The table lists the distance to the site's neighbours and change in volume per atom of 17 point defects in crystals that contain molybdenum, calculated with PET-OMat-S in UPET 0.3.1.

| crystal | crystal structure | defect | mean distance to neighbours (Å) | change in volume (%) |
|---|---|---|---|---|
| MoSi4C5 | P3m1 | As-doped, cell of 40 atoms | 2.389 | 3.26 |
| CrW2MoN4 | P-3m1 | Ni-doped, cell of 32 atoms | 2.162 | 0.42 |
| MoP | WC type | Pt-doped, cell of 36 atoms | 2.517 | 0.71 |
| Ti4Al3Mo | Cm | 6.25% Nb, −3% biaxial strain in the (100) plane | 2.936 | 0.32 |
| MoAs | I4_1md | 25% P, +0.5% biaxial strain in the (001) plane | 2.509 | -1.82 |
| W3MoSi8 | Pmmm | Al-doped, cell of 24 atoms | 2.648 | 0.64 |
| TaMoN2 | P-3m1 | Sn-doped, cell of 32 atoms | 2.363 | 2.36 |
| TiAlMo2C2 | P6_3/mmc | 6.25% V | 2.040 | -0.33 |
| RuMo7N8 | P-3m1 | 4.76% Nb | 2.247 | 0.40 |
| AlMo6Si | Pm-3 | Ge-doped, cell of 32 atoms | 2.776 | 0.42 |
| Cr2MoSi6 | C222 | V-doped, cell of 36 atoms | 2.535 | -0.73 |
| TiMoSi2 | Pmn2_1 | 12.5% Zr | 2.681 | 1.33 |
| Nb2W2Mo | Cm | 16.7% Zr | 2.853 | 1.15 |
| Mg3MoN4 | Pmn2_1 | As-doped, cell of 32 atoms | 2.475 | 4.79 |
| W3MoSi6Ge2 | Imm2 | 8.33% Zn | 2.671 | 0.62 |
| NbMoN2 | P3m1 | 25% Se | 2.706 | 14.94 |
| RuMo | WC type | Cu-doped, cell of 36 atoms | 2.757 | -0.18 |

Ti4Al3Mo with 6.25% Nb tops the table in distance to the site's neighbours with 2.936 Å, while TiAlMo2C2 with 6.25% V is at the bottom with 2.040 Å. The change in volume per atom says little about the distance to the site's neighbours in this set of crystals. Mean distance to the site's neighbours: 2.391 Å for the 5 crystals that contain nitrogen, 2.609 Å for the others.